Results for crystals that contain indium: effective hole mass and minimum direct gap

The following 7 crystals that contain indium were calculated with r2SCAN in VASP 6.6.1, and the table gives their effective hole mass and minimum direct gap. All calculations used geometries relaxed beforehand with PBEsol. Mean atomic masses in the table are derived from the formulae, not from the calculations.

\begin{tabular}{lrrr}
\hline
crystal & hole mass (mₑ) & minimum direct gap (eV) & mean atomic mass (u) \\
\hline
MgAlInO4 (R3m) & 2.527 & 3.5 & 32.87 \\
YInN2 (P-4m2) & 0.975 & 1.9 & 57.94 \\
Sc2InBN4 (P2/m) & 0.680 & 1.6 & 33.95 \\
AlGaIn2S6 (R3) & 0.675 & 1.8 & 51.87 \\
InB2N3 (P3m1) & 0.596 & 0.7 & 29.74 \\
Sc3GaInN5 (Cm) & 0.528 & 1.8 & 38.94 \\
Al6InSb5As2 (Imm2) & 0.193 & 1.1 & 73.95 \\
\hline
\end{tabular}

The largest effective hole mass in the table belongs to MgAlInO4 (2.527 mₑ), the smallest to Al6InSb5As2 (0.193 mₑ). A larger effective hole mass mostly goes with a larger minimum direct gap in this set. The tendency does not hold for Sc2InBN4 compared with Sc3GaInN5. With a larger effective hole mass (0.680 mₑ, against 0.528 mₑ for Sc3GaInN5), Sc2InBN4 has a smaller minimum direct gap, 1.6 eV against 1.8 eV.